The table lists the minimum direct gaps of 10 crystals that contain oxygen, calculated with PBE+D3 in VASP. Structures come from an earlier relaxation with r2SCAN. The mean atomic mass column follows directly from each formula and was not calculated.

```
crystal	structure	minimum direct gap (eV)	mean atomic mass (u)
Ca5ZnO6	P-6m2	2.6	30
GeO2	P3_221	3.6	35
In2Ge2O7	Fd-3m	1.5	44
Mg2ZnHgO4	Amm2	0.7	47
KAg2AsO4	I-42m	1.1	49
Mg2Cd3Sn3O8	C2	1.2	54
Cd3Cu2Sn3O8	C2	0.8	59
Zn2Cd3Sn3O8	C2	1.1	60
LaClO	P4/nmm	4.1	63
Au2O3	Fdd2	1.2	88
```

The data show no evident relation between the mean atomic mass and the minimum direct gap. The mean minimum direct gap is 1.0 eV over the 3 crystals that contain cadmium and 2.1 eV over the remainder.